This entry covers 15 crystals of space group P4/mmm. Their mean nearest-neighbour distances were calculated with MS-PBEl, using VASP 6.6.1. The mean atomic mass is not a calculated result. It follows from the formula.

| crystal | mean atomic mass (u) | mean nearest-neighbour distance (Å) |
|---|---|---|
| BaAl2SnO6 | 40.6 | 2.018 |
| BaGa2SnO6 | 49.1 | 2.080 |
| BaFe2SnO6 | 46.4 | 2.095 |
| Ba2ZrTiO6 | 51.0 | 2.194 |
| BaSc2SnO6 | 44.2 | 2.214 |
| TaNbB2 | 73.9 | 2.294 |
| Al4CoNi | 37.6 | 2.436 |
| In4CoPd | 104.1 | 2.689 |
| MgCdS2 | 50.2 | 2.690 |
| TaVAl6 | 49.2 | 2.695 |
| TaNbAl6 | 54.5 | 2.721 |
| TaMo5 | 110.1 | 2.734 |
| NbMo5 | 95.4 | 2.735 |
| In4AuPd | 127.1 | 2.783 |
| CdSnS2 | 73.8 | 2.823 |

Crystals with a larger mean nearest-neighbour distance mostly have a higher mean atomic mass as well. The tendency has exceptions. Al4CoNi and BaGa2SnO6 do not fit the tendency. The mean nearest-neighbour distance is 2.436 Å for Al4CoNi and 2.080 Å for BaGa2SnO6. The mean atomic mass is 37.6 u for Al4CoNi and 49.1 u for BaGa2SnO6, so the mean atomic mass of Al4CoNi is lower.

The mean nearest-neighbour distance is largest for CdSnS2, with 2.823 Å. It is smallest for BaAl2SnO6, with 2.018 Å. TaNbAl6 and NbMo5 are close in mean nearest-neighbour distance: 2.721 Å and 2.735 Å. In mean atomic mass they are far apart: 54.5 u and 95.4 u.